### Computed densities of states near the Fermi level of selected crystals of two elements

The densities of states near the Fermi level of 14 crystals of two elements were obtained from WC calculations performed with FLEUR MaX-R8.1 and are collected in the table. The calculations were based on structures relaxed in advance with PBE. The mean atomic mass was determined from the formula of each crystal, not from the calculations.

```
crystal,structure,DOS within 0.2 eV of the Fermi level (states/eV per atom),mean atomic mass (u)
Mg2Sn,antifluorite,0.08,55.8
Li2F,CdI2 type,0.14,11.0
Au5Sn,R32,0.29,183.9
HfAl3,I4/mmm,0.32,64.9
NiSi,P2_13,0.35,43.4
Ni3S2,R32,0.42,48.0
AlNi,CsCl type,0.42,42.8
Ge2Sn3,P4/mbm,0.49,100.3
LaAl4,I4/mmm,0.51,49.4
LaNi2,cubic Laves,0.57,85.4
PtMo,Pmma,0.74,145.5
Mg7V,Fm-3m,0.76,27.6
Ni4Mo,I4/m,1.07,66.1
Ti5W3,Im-3m,1.68,98.9
```

Of all entries, Ti5W3 has the highest density of states near the Fermi level and Mg2Sn the lowest, with 1.68 states/eV per atom and 0.08 states/eV per atom respectively. Within this table, the mean atomic mass shows no recognisable trend with the density of states near the Fermi level.